The table below lists the formation energy, Drude plasma energy and basal-plane product of resistivity and mean free path of 12 crystals that contain molybdenum, as calculated with r2SCAN in the unnamed plane-wave code.

| crystal | formation energy (eV/atom) | Drude plasma energy (eV) | basal-plane product of resistivity and mean free path (×10⁻¹⁶ Ω m²) |
|---|---|---|---|
| TaMoN (P4/nmm) | −0.89 | 4.39 | 10.19 |
| TiVMoC2 (R3m) | −0.60 | 4.24 | 14.29 |
| HfMoC (P3m1) | −0.51 | 1.81 | 29.69 |
| ZrMoC2 (P-6m2) | −0.50 | 3.07 | 40.70 |
| MoSiGe (P4/nmm) | −0.27 | 2.16 | 69.17 |
| Pt2Mo (I4/mmm) | −0.23 | 2.64 | 26.75 |
| Ta2Mo3 (R-3m) | −0.18 | 6.25 | 9.19 |
| TaMo2 (I4/mmm) | −0.18 | 6.95 | 8.75 |
| Ti2Mo3 (R-3m) | −0.15 | 4.29 | 11.08 |
| NbMo2 (P4/mmm) | −0.11 | 7.55 | 7.28 |
| V3Mo (P4/mmm) | −0.07 | 7.28 | 4.65 |
| W4Mo (R-3m) | 0.00 | 7.54 | 8.45 |

As a rule, the crystals with the higher Drude plasma energy are also those with the higher formation energy. TaMoN and MoSiGe run against this tendency. Although TaMoN has the higher Drude plasma energy (4.39 eV, compared with 2.16 eV for MoSiGe), its formation energy of −0.89 eV/atom is lower than the −0.27 eV/atom of MoSiGe. TiVMoC2 and Pt2Mo constitute a further counterexample. The higher Drude plasma energy is obtained for TiVMoC2, at 4.24 eV compared with 2.64 eV for Pt2Mo. Nevertheless, the formation energy of TiVMoC2 (−0.60 eV/atom) is lower than the −0.23 eV/atom calculated for Pt2Mo. Taken together, the 3 crystals that contain carbon give a mean formation energy of −0.54 eV/atom, the remaining ones a mean of −0.23 eV/atom. In this set, the formation energy is highest for W4Mo and lowest for TaMoN, with values of 0.00 eV/atom and −0.89 eV/atom.